# Computed electron affinity, band gap and ionisation energy of sheets that contain sulfur

For 10 sheets that contain sulfur, the table gives the electron affinity, band gap and ionisation energy that VASP yields at the rVV10 level.

| crystal | form | electron affinity (eV) | band gap (eV) | ionisation energy (eV) |
|---|---|---|---|---|
| In2SiS3 | 2 layers | 3.1 | 1.868 | 5.01 |
| SnS | 3 layers | 3.6 | 1.129 | 4.72 |
| GeS | 4 layers | 3.7 | 1.461 | 5.12 |
| AgBP2S6 | single layer | 4.6 | 1.247 | 5.82 |
| TiS3 | 3 layers | 5.2 | 0.320 | 5.54 |
| InS | 3 layers | 5.3 | 0.796 | 6.07 |
| SiS2 | parallel, S over S | 5.3 | 1.245 | 6.58 |
| ZrSeS | 2 layers | 5.3 | 0.729 | 6.07 |
| Zr2SeS3 | single layer | 5.4 | 0.826 | 6.19 |
| V2Pd3S8 | 3 layers | 5.5 | 1.071 | 6.60 |

A higher ionisation energy tends to go with a larger electron affinity in this set. In2SiS3 and SnS run against this tendency: In2SiS3 has the higher ionisation energy of the two (5.01 eV against 4.72 eV), yet its electron affinity, 3.1 eV, is smaller than that of SnS, 3.6 eV. The table places V2Pd3S8 at the top in ionisation energy, with 6.60 eV, and SnS at the bottom, with 4.72 eV.